The table lists the maximum lasting d-shell moment, Sommerfeld coefficient and maximum instantaneous d-shell moment of 7 crystals of space group I-4m2, calculated with PBEsol+DMFT in w2dynamics. Structural relaxation preceded these calculations and was performed with PBEsol. The calculations assume a paramagnet at 600 K. The mean atomic mass given in the table derives from the formula alone.

\begin{tabular}{lrrrr}
\hline
crystal & mean atomic mass (u) & max. lasting moment of a d shell (μB) & Sommerfeld coefficient γ (mJ/(K²·mol of atoms)) & max. instantaneous moment of a d shell (μB) \\
\hline
SrNiWAs2 & 96.0 & 0.053 & 1.822 & 0.978 \\
SrTaNiAs2 & 95.4 & 0.081 & 2.175 & 0.991 \\
CaCoNiSi2 & 42.8 & 0.268 & 2.317 & 1.373 \\
CaCoNiGe2 & 60.6 & 0.349 & 2.939 & 1.419 \\
MnCrB2 & 32.1 & 1.038 & 4.963 & 2.123 \\
SrVNiAs2 & 69.4 & 0.951 & 7.001 & 2.108 \\
ZrTaV4 & 79.3 & 0.281 & 7.151 & 1.892 \\
\hline
\end{tabular}

The table shows a tendency for the maximum lasting d-shell moment to rise with the maximum instantaneous d-shell moment. ZrTaV4 departs from this tendency: its maximum instantaneous d-shell moment is larger than that of CaCoNiGe2 (1.892 μB against 1.419 μB), yet its maximum lasting d-shell moment is smaller (0.281 μB against 0.349 μB). The maximum instantaneous d-shell moment is largest for MnCrB2, at 2.123 μB, and smallest for SrNiWAs2, at 0.978 μB.